Table of maximum shift of a host atom and defect formation energy for fluorine interstitials in crystals that contain sulfur

I calculated maximum shift of a host atom and defect formation energy for 7 fluorine interstitials in crystals that contain sulfur with PET-MAD-S 1.6+D3(BJ), using UPET. The results are collected in the table below.

| crystal | crystal structure | defect | max. shift of a host atom (Å) | defect formation energy (eV) |
|---|---|---|---|---|
| GaS | R-3m | F interstitial, +2.4% biaxial strain in the (0001) plane, cell of 65 atoms | 0.7 | -3.06 |
| Zr2TiSe4S2 | P3m1 | F interstitial, cell of 37 atoms | 0.4 | -2.03 |
| Mo2SeS3 | P3m1 | F interstitial, cell of 25 atoms | 0.1 | -1.17 |
| Mo2TeSe2S | P3m1 | F interstitial, cell of 25 atoms | 0.3 | -1.17 |
| WMoS4 | P-6m2 | F interstitial, cell of 25 atoms | 0.1 | -0.76 |
| WMoSe2S2 | P-6m2 | F interstitial, cell of 25 atoms | 0.2 | 0.07 |
| W2Se3S | P-6m2 | F interstitial, cell of 37 atoms | 0.1 | 0.37 |

The defect formation energy and the maximum shift of a host atom tend to move in opposite directions: a higher defect formation energy usually comes with a smaller maximum shift of a host atom. An exception is the F interstitial in WMoSe2S2: its defect formation energy (0.07 eV) is higher than that of the F interstitial in Mo2SeS3 (-1.17 eV), yet its maximum shift of a host atom (0.2 Å) is larger than that of the F interstitial in Mo2SeS3 (0.1 Å). I separated the 3 crystals that contain tungsten from the rest. Their mean maximum shift of a host atom is 0.1 Å, that of the rest 0.4 Å.

All defects are taken as neutral. Their energies refer to atoms exchanged with the pure elements.